Here 9 point defects in crystals that contain gallium appear with their distance to the site's neighbours and change in volume per atom, each computed with PBE+D3(BJ) using VASP.

```
crystal     crystal structure                                                                defect  mean distance to neighbours (Å)  change in volume (%)
Ga4SeS3                  P3m1  As-doped, −2.4% biaxial strain in the (0001) plane, cell of 32 atoms                             2.47                  0.23
GaInSeS                  P3m1                                                              12.5% Sb                             2.61                  2.43
Ga3InSe2S2               P3m1                                                                25% Br                             2.76                  0.29
Ga2In2Se3S               P3m1                                                              16.7% As                             2.40                 −0.28
Ga3InTe4                 P3m1                                                                 25% P                             2.40                 −8.96
Ga4Te2SeS                P3m1                                                              4.17% Si                             2.54                 −0.60
Ga4TeSe3                 P3m1                                             S-doped, cell of 32 atoms                             2.40                 −0.70
GaInSe2                  P3m1                                            Al-doped, cell of 32 atoms                             2.52                  0.03
GaIn3Se2S2               P3m1                                            Sn-doped, cell of 32 atoms                             2.68                  0.95
```

The table shows a tendency for the distance to the site's neighbours to increase with the change in volume per atom. Compare As-doped Ga4SeS3 with Ga4Te2SeS with 4.17% Si: As-doped Ga4SeS3 has the larger change in volume per atom (0.23 % versus −0.60 %) but the smaller distance to the site's neighbours (2.47 Å versus 2.54 Å). GaInSeS with 12.5% Sb and Ga3InSe2S2 with 25% Br also break the tendency: GaInSeS with 12.5% Sb has the larger change in volume per atom (2.43 % against 0.29 %), yet its distance to the site's neighbours is smaller than that of Ga3InSe2S2 with 25% Br (2.61 Å against 2.76 Å).